## Table of maximum gap near the Fermi level, change in volume per atom and distance to the site's neighbours: point defects in crystals that contain lead

Listed below are maximum gap near the Fermi level, change in volume per atom and distance to the site's neighbours of 6 point defects in crystals that contain lead. All values were calculated with rev-vdW-DF2 using CP2K.

| crystal | crystal structure | defect | max. gap near the Fermi level (eV) | change in volume (%) | mean distance to neighbours (Å) |
|---|---|---|---|---|---|
| Pb3SeS2 | I4/mmm | I-doped, cell of 30 atoms | 0.55 | 2.83 | 3.334 |
| SnPbTeSe | R3m | 14.3% Cl | 0.39 | 1.58 | 3.235 |
| PbS | rock salt | Br-doped, cell of 32 atoms | 0.31 | 1.52 | 3.191 |
| PbTe | rock salt | Na-doped, cell of 32 atoms | 0.59 | −1.23 | 3.278 |
| Pb5Se4S | Immm | 12.5% P | 0.23 | −1.98 | 2.976 |
| Pb3TeSeS | P3m1 | P-doped, cell of 24 atoms | 0.33 | −3.00 | 3.033 |

The largest maximum gap near the Fermi level is that of Na-doped PbTe, at 0.59 eV, and the smallest is that of Pb5Se4S with 12.5% P, at 0.23 eV. Where the distance to the site's neighbours is larger, the maximum gap near the Fermi level is mostly larger too. An exception is I-doped Pb3SeS2. Its distance to the site's neighbours, 3.334 Å, is larger than that of Na-doped PbTe, 3.278 Å, but its maximum gap near the Fermi level, 0.55 eV, is smaller than the 0.59 eV of Na-doped PbTe.